The table lists the lattice parameter a and density of 7 crystals of space group I-4m2 that contain selenium, calculated with MACE-MPA-0+D3(BJ) in MACE 0.3.16. The mean atomic mass is not a calculated result but follows from the chemical formula.

| crystal | a (Å) | density (g/cm³) | mean atomic mass (u) |
|---|---|---|---|
| Be4CdSe5 | 3.721 | 4.762 | 54 |
| Zn4CdSe5 | 4.058 | 5.337 | 77 |
| ZnCd2Se3 | 4.199 | 5.457 | 88 |
| Cd3Te2Se | 4.535 | 5.647 | 112 |
| ZrHfSe4 | 5.272 | 6.449 | 98 |
| CdHg4Se5 | 4.377 | 7.353 | 131 |
| Hg5SeS4 | 4.221 | 7.502 | 121 |

A larger lattice parameter a mostly goes with a higher density, though not in every case. The trend does not hold for Cd3Te2Se and Hg5SeS4, among others: Cd3Te2Se has the larger lattice parameter a of the two (4.535 Å against 4.221 Å) but a lower density (5.647 g/cm³ against 7.502 g/cm³).

The lattice parameter a of ZnCd2Se3 (4.199 Å) is close to that of Hg5SeS4 (4.221 Å), yet their density values differ clearly (5.457 g/cm³ and 7.502 g/cm³). The largest lattice parameter a in the table belongs to ZrHfSe4 (5.272 Å), the smallest lattice parameter a to Be4CdSe5 (3.721 Å).